## Films with (11-20) faces that contain chlorine, band gap, surface energy and ionisation energy

Below are 13 films with (11-20) faces that contain chlorine with their band gap, surface energy and ionisation energy. I computed every value in GPAW 26.7.0 at the PBE level.

```
crystal             crystal structure    film  band gap (eV)  surface energy (J/m²)  ionisation energy (eV)
CaClF(11-20)                 P6_3/mmc   3.9 Å           5.43                  0.281                    8.06
K2BrCl(11-20)                    R-3m   4.6 Å           4.22                  0.201                    5.86
K3BrCl2(11-20)                  P-6m2   6.7 Å           3.95                  0.227                    5.63
CsRbICl(11-20)                    R3m  10.2 Å           3.52                  0.148                    5.15
K2HCl(11-20)                     R-3m   4.3 Å           3.14                  0.204                    4.10
Na3I2Cl(11-20)                  P-3m1   6.6 Å           3.09                  0.206                    5.55
CaHCl(11-20)                 P6_3/mmc   5.8 Å           2.87                  0.535                    4.57
Cs2GaAgCl6(11-20)               P-3m1   7.4 Å           2.50                  0.104                    5.61
NaCuCl2(11-20)                   P3m1   6.1 Å           1.99                  0.126                    4.51
CsKPtBr3Cl3(11-20)                R3m   7.5 Å           1.88                  0.066                    6.61
CuAgCl2(11-20)                   P3m1   5.9 Å           1.54                 -0.011                    5.58
CuCl(11-20)                  wurtzite   7.6 Å           1.44                  0.003                    5.07
Cs6IClO2(11-20)                 P-6m2   8.1 Å           1.40                  0.059                    2.56
```

In this table CaClF(11-20) reaches the largest band gap, 5.43 eV, while Cs6IClO2(11-20) has the smallest band gap, 1.40 eV. Most crystals with a higher surface energy also come out with a larger band gap. Against this tendency, the band gap of CaHCl(11-20) (2.87 eV) is smaller than that of K2BrCl(11-20) (4.22 eV), although CaHCl(11-20) has a higher surface energy (0.535 J/m² against 0.201 J/m²). The mean band gap comes to 1.66 eV over the 3 crystals that contain copper, and to 3.20 eV over all others.